### Computed Poisson's ratio, minimum optical phonon frequency, bulk modulus and formation energy for crystals that contain yttrium

For 9 crystals that contain yttrium, the table gives the Poisson's ratio, minimum optical phonon frequency, bulk modulus and formation energy. The calculations used MACE-MPA-0 as implemented in MACE.

| crystal | Poisson's ratio | min. optical phonon at Γ (cm⁻¹) | bulk modulus (GPa) | formation energy (eV/atom) |
|---|---|---|---|---|
| Y2GaInN4 (Pm) | 0.332 | 76 | 100 | -0.824 |
| YAl4N5 (C2/m) | 0.236 | 130 | 158 | -1.193 |
| YSc8InN10 (P-1) | 0.187 | 136 | 177 | -1.701 |
| YSc4N5 (I4/m) | 0.175 | 195 | 177 | -1.878 |
| YCuTeO (P3m1) | 0.367 | 66 | 61 | -1.602 |
| Y2TaSbO8 (Cm) | 0.239 | 84 | 112 | -2.914 |
| YNbO4 (Cmmm) | 0.313 | -211 | 161 | -3.136 |
| LaYTe3 (P3m1) | 0.382 | 46 | 40 | -1.388 |
| YNiCu (Imma) | 0.345 | 79 | 95 | -0.277 |

The minimum optical phonon frequency is highest for YSc4N5 and lowest for YNbO4. The Poisson's ratio tends to fall as the minimum optical phonon frequency rises.

YCuTeO and YNbO4 go against this tendency. The minimum optical phonon frequency of YCuTeO is higher (66 cm⁻¹ against -211 cm⁻¹), yet its Poisson's ratio is higher (0.367 against 0.313). The mean minimum optical phonon frequency is -20 cm⁻¹ over the 3 crystals that contain oxygen and 110 cm⁻¹ over the remaining ones.

We report imaginary phonon frequencies as negative values. Their presence indicates that the structure does not remain stable in this form.